The 12 crystals that contain indium in the table are listed with their bulk modulus and volume per atom. These were obtained from calculations with optB88-vdW in SIESTA.

| crystal | structure | bulk modulus (GPa) | volume per atom (Å³) |
|---|---|---|---|
| InBSbP | R3m | 67.7 | 22.8 |
| GaInAs2 | P-4m2 | 52.9 | 26.9 |
| Al3InN4 | P-43m | 167.2 | 11.9 |
| GaInSbP | R3m | 51.2 | 28.5 |
| Mg2InAgSe4 | I-42m | 47.6 | 27.9 |
| In4SbAs3 | P-43m | 45.9 | 31.6 |
| In4Sb3As | P-43m | 38.5 | 35.1 |
| InP | zinc blende | 60.0 | 26.9 |
| Sc2AlInN4 | Cmmm | 189.2 | 11.3 |
| Cs2InAgBr6 | Fm-3m | 26.4 | 34.6 |
| In4Sb3P | P-43m | 41.6 | 34.0 |
| In2SbP | P3m1 | 44.3 | 31.7 |

A larger volume per atom generally goes with a lower bulk modulus. Compare GaInSbP with Mg2InAgSe4: the volume per atom is 28.5 Å³ and 27.9 Å³, so GaInSbP has the larger volume per atom. The bulk modulus of GaInSbP (51.2 GPa) is nevertheless higher than that of Mg2InAgSe4 (47.6 GPa).